Formation energy, Young's modulus and elastic constant C12 of crystals that contain germanium

This table covers formation energy, Young's modulus and elastic constant C12 for 10 crystals that contain germanium. The numbers come from calculations. They were run in CP2K with LDA.

| crystal | structure | formation energy (eV/atom) | Young's modulus (GPa) | C12 (GPa) |
|---|---|---|---|---|
| Ge2Sb2Se5 | P-3m1 | −0.23 | 87.4 | 27.6 |
| GeSnTeSe | P4/mmm | −0.18 | 93.5 | 59.6 |
| Ge4Te3Se | R3m | −0.09 | 79.0 | 23.1 |
| GaTlGe2Te2 | R3m | −0.09 | 51.0 | 22.1 |
| Ge3Te2S | I4/mmm | −0.09 | 107.0 | 57.8 |
| GeAs2Te3S | R3m | −0.07 | 70.7 | 34.4 |
| Ge7C | P3m1 | 0.36 | 142.2 | 52.0 |
| GeSn2C | P3m1 | 0.73 | 107.6 | 55.3 |
| GePbC2 | P-4m2 | 0.97 | 274.1 | 30.5 |
| GeC | rock salt | 1.29 | 293.1 | 142.6 |

The top value of the formation energy belongs to GeC: 1.29 eV/atom. The bottom value belongs to Ge2Sb2Se5: −0.23 eV/atom. A higher formation energy mostly goes with a higher Young's modulus. The link is not strict. Not every pair fits. GaTlGe2Te2 has the higher formation energy, −0.09 eV/atom compared with −0.23 eV/atom for Ge2Sb2Se5. Its Young's modulus, 51.0 GPa, is lower than the 87.4 GPa of Ge2Sb2Se5.